Computed minimum direct gaps for crystals of four elements

The table reports minimum direct gaps for 14 crystals of four elements. These values were not measured but calculated, with optB88-vdW in CP2K. The geometries used here had been obtained beforehand by relaxation with PBEsol. The mean atomic mass listed in the table is obtained from the formula alone, not from the calculations. It should be kept in mind that such calculations do not establish whether each of these crystals can be synthesized. Some are known only as computed structures.

| crystal | structure | minimum direct gap (eV) | mean atomic mass (u) |
|---|---|---|---|
| BaSrTi2O6 | I4mm | 1.82 | 41.67 |
| YGa2InN4 | R3m | 1.31 | 49.90 |
| Sc3Al2BN6 | Cm | 2.52 | 23.64 |
| SrAlGeH | P3m1 | 1.37 | 47.06 |
| Sc3AlIn2N6 | P3m1 | 1.31 | 39.63 |
| Sr2ZnAsP | Cmc2_1 | 0.56 | 69.30 |
| Li6HS2I | C2 | 4.00 | 23.37 |
| LaYGa2O6 | P4/mmm | 3.52 | 46.33 |
| LiBiTeSe | Pmn2_1 | 1.02 | 105.62 |
| SiGeN2O | Cc | 3.86 | 28.95 |
| YSc3InN5 | Imm2 | 0.73 | 40.86 |
| ZrPbSeO2 | P4/mmm | 1.14 | 81.88 |
| Li6HS2Cl | C2 | 4.10 | 14.22 |
| Nb2ZnCdS7 | C2 | 0.71 | 53.46 |

Values of the minimum direct gap range from 0.56 eV for Sr2ZnAsP to 4.10 eV for Li6HS2Cl. In most cases, the minimum direct gap is smaller where the mean atomic mass is higher.

Counter to the trend, YGa2InN4 shows a minimum direct gap of 1.31 eV, which is larger than the 0.73 eV found for YSc3InN5, even though YGa2InN4 has the higher mean atomic mass (49.90 u against 40.86 u). In the comparison of LaYGa2O6 with Sc3AlIn2N6, a similar deviation is observed. The higher mean atomic mass is found for LaYGa2O6, with 46.33 u against 39.63 u, while the minimum direct gap of LaYGa2O6, 3.52 eV, is larger than the 1.31 eV calculated for Sc3AlIn2N6. The crystals Sc3Al2BN6 and Li6HS2I have nearly the same mean atomic mass (23.64 u and 23.37 u) but clearly different minimum direct gaps (2.52 eV and 4.00 eV).